Summary of maximum shift of a host atom and density of states near the Fermi level across point defects in crystals that contain nitrogen

The table below gives the maximum shift of a host atom and density of states near the Fermi level of 11 point defects in crystals that contain nitrogen, all calculated with PBE in VASP.

```
crystal  crystal structure                                      defect  max. shift of a host atom (Å)  DOS within 0.4 eV of the Fermi level (states/eV per atom)
Nb4C3N                Fmm2   C vacancy (site 1 of 2), cell of 23 atoms                          0.055                                                       0.59
Cu2NF                P-4m2                 F vacancy, cell of 31 atoms                          0.206                                                       0.38
HfTiN2                Cmmm  Hf vacancy (site 2 of 2), cell of 23 atoms                          0.172                                                       0.32
Hf3TiN4             I4/mmm  Hf vacancy (site 1 of 2), cell of 31 atoms                          0.124                                                       0.32
HfN              rock salt            C interstitial, cell of 33 atoms                          1.399                                                       0.27
ZrHf5N6              P-6m2   N vacancy (site 2 of 3), cell of 47 atoms                          0.059                                                       0.27
TaNbN2                  Cm  Nb vacancy (site 1 of 2), cell of 23 atoms                          0.155                                                       0.22
In3AsPN               P3m1                As vacancy, cell of 23 atoms                          0.316                                                       0.17
Ga2AsN                P3m1                As vacancy, cell of 35 atoms                          0.441                                                       0.14
Hf5N5O2               C2/m                 O vacancy, cell of 35 atoms                          0.101                                                       0.14
AlB4PN4                R3m   N vacancy (site 1 of 4), cell of 39 atoms                          0.122                                                       0.11
```

The C vacancy in Nb4C3N has the highest density of states near the Fermi level in the table, at 0.59 states/eV per atom, and the N vacancy in AlB4PN4 the lowest, at 0.11 states/eV per atom. As far as this table goes, knowing the density of states near the Fermi level of a crystal tells you little about its maximum shift of a host atom.